# Crystals that contain boron: elastic constant C33, formation energy and Young's modulus

Below are elastic constant C33, formation energy and Young's modulus of 16 crystals that contain boron. We calculated them with GPAW at the LDA level.

| crystal | C33 (GPa) | formation energy (eV/atom) | Young's modulus (GPa) |
|---|---|---|---|
| BN (wurtzite) | 1099 | -1.55 | 911.6 |
| ScB2 (P6/mmm) | 401 | -0.92 | 477.7 |
| LuBSe3 (R-3c) | 67 | -0.80 | 68.5 |
| TaB2 (P6/mmm) | 510 | -0.72 | 554.9 |
| MgTiB4 (P6/mmm) | 362 | -0.62 | 382.3 |
| BP (wurtzite) | 482 | -0.44 | 384.8 |
| B2PN (P3m1) | 692 | -0.42 | 461.0 |
| InBPN (P3m1) | 396 | -0.29 | 206.9 |
| GaCu2BSe4 (I-4) | 128 | -0.29 | 107.9 |
| Al2BAs2P (I-4m2) | 175 | -0.21 | 140.5 |
| GaBP2 (P-4m2) | 240 | -0.19 | 205.3 |
| MgB2 (P6/mmm) | 282 | -0.15 | 307.5 |
| GaBP2 (P3m1) | 325 | -0.13 | 197.8 |
| AlGaBAs3 (P3m1) | 208 | -0.07 | 130.2 |
| BP (P6_3/mmc) | 26 | 0.02 | 120.0 |
| GaB2SbAs2 (P3m1) | 244 | 0.17 | 178.0 |

In this table, elastic constant C33 and Young's modulus tend to rise together. The tendency does not hold for LuBSe3 compared with BP (P6_3/mmc). LuBSe3 has the higher elastic constant C33, 67 GPa against 26 GPa. Its Young's modulus of 68.5 GPa is still lower than the 120.0 GPa of BP (P6_3/mmc). 3 crystals in the table contain nitrogen. Their mean Young's modulus is 526.5 GPa, compared with 250.4 GPa for the remaining ones.